### Computed values of mean nearest-neighbour distance, work function and band gap for films with (11-20) faces that contain phosphorus

Calculations with PBE in VASP give the mean nearest-neighbour distance, work function and band gap listed below for 10 films with (11-20) faces that contain phosphorus.

\begin{tabular}{lrrrrr}
\hline
crystal & crystal structure & film & mean nearest-neighbour distance (Å) & work function (eV) & band gap (eV) \\
\hline
TaNbAsP(11-20) & P3m1 & 6.7 Å & 2.506 & 4.39 & 0.000 \\
Hf2PN(11-20) & R-3m & 6.8 Å & 2.274 & 3.80 & 0.000 \\
B3SbP2(11-20) & P3m1 & 5.1 Å & 1.974 & 5.36 & 0.000 \\
ZnSiP2(11-20) & P3m1 & 5.7 Å & 2.237 & 5.42 & 0.000 \\
B4AsPN2(11-20) & P3m1 & 4.4 Å & 1.610 & 5.16 & 0.000 \\
Zr2Co2SbP(11-20) & R3m & 6.3 Å & 2.427 & 3.87 & 0.000 \\
SrIn2SbP(11-20) & P6\_3mc & 6.6 Å & 2.742 & 3.96 & 0.000 \\
MoP(11-20) & WC type & 9.7 Å & 2.426 & 4.57 & 0.000 \\
AlB2SbP2(11-20) & P3m1 & 5.4 Å & 2.031 & 4.81 & 0.000 \\
Al4P2S2O(11-20) & – & 8 Å, O at the surface & 2.193 & 4.79 & 0.000 \\
\hline
\end{tabular}

Of all crystals listed, SrIn2SbP(11-20) has the largest mean nearest-neighbour distance (2.742 Å), while B4AsPN2(11-20) has the smallest (1.610 Å). Crystals with a larger work function tend to have a smaller mean nearest-neighbour distance. One exception concerns TaNbAsP(11-20) and Hf2PN(11-20). The work function is larger for TaNbAsP(11-20) (4.39 eV) than for Hf2PN(11-20) (3.80 eV), while the mean nearest-neighbour distance of TaNbAsP(11-20), at 2.506 Å, is larger than that of Hf2PN(11-20), at 2.274 Å.